With PET-OMat-S in UPET, the elastic constant C13, mean nearest-neighbour distance and maximum zone-centre phonon frequency without LO shift were calculated for 13 crystals of the NiAs type, and the table collects the results.

```
crystal  C13 (GPa)  mean nearest-neighbour distance (Å)  max. phonon at Γ, no LO shift (cm⁻¹)
MoN         233.15                               2.1788                                   552
WN          316.02                               2.2006                                   547
TaCu        121.67                               2.4539                                   360
NbCu        111.45                               2.4801                                   333
CoRh         45.27                               2.5918                                   248
CoPt        115.68                               2.6494                                   230
NiSe         83.43                               2.4997                                   221
ScTe         59.13                               2.9618                                   214
CoBi         72.08                               2.6862                                   197
PtSn         84.11                               2.7627                                   180
PtAs        119.92                               2.6452                                   166
RhPb         85.15                               2.7840                                   162
PtBi         77.60                               2.8525                                   155
```

Of the crystals listed, WN has the highest elastic constant C13, at 316.02 GPa, and CoRh the lowest elastic constant C13, at 45.27 GPa. As a tendency, crystals whose elastic constant C13 is higher have a smaller mean nearest-neighbour distance. The tendency does not hold for RhPb and CoRh: the elastic constant C13 of RhPb is higher (85.15 GPa against 45.27 GPa), but its mean nearest-neighbour distance, 2.7840 Å, is larger than that of CoRh, 2.5918 Å.